Table of maximum atomic spin moments for crystals that contain copper

For 12 crystals that contain copper, the maximum atomic spin moments were computed with HSE06 using the unnamed plane-wave code, and the results are given in the table. The crystal structures were relaxed beforehand with PBEsol. As a quantity determined by the formula, the mean atomic mass is not among the calculated results.

```
crystal          structure  max. spin moment of an atom (μB)  mean atomic mass (u)
Zn2CuO3               Imm2                              0.64                 40.38
Na2Cu2MoO6            C2/m                              0.71                 33.18
TaGaCu4O8            I-4m2                              0.74                 45.20
Mg2CuHg3O6            C2/m                              0.80                 67.49
VCuAsO6                 Cc                              0.82                 31.71
TiCu             CsCl type                              0.82                 55.71
BaCuF4              Cmc2_1                              0.84                 46.14
Ti6NbCu4Mo            Pmmm                              1.10                 60.85
Co3Cu5                P2/m                              2.07                 61.82
VCuI2F                P2/m                              2.11                 77.46
Ba4Co2Cu4SeS3O4       Amm2                              2.61                 64.47
Ba4Co2Cu4Se3SO4       Amm2                              2.63                 69.69
```

Among these crystals, Ba4Co2Cu4Se3SO4 shows the largest maximum atomic spin moment (2.63 μB), while Zn2CuO3 shows the smallest (0.64 μB). Crystals with a higher mean atomic mass generally have a larger maximum atomic spin moment as well. Compared with BaCuF4, Mg2CuHg3O6 has a higher mean atomic mass (67.49 u versus 46.14 u) but a smaller maximum atomic spin moment (0.80 μB versus 0.84 μB), contrary to the general pattern. For the 3 crystals that contain cobalt, the mean maximum atomic spin moment comes to 2.44 μB, whereas the other crystals average 0.95 μB.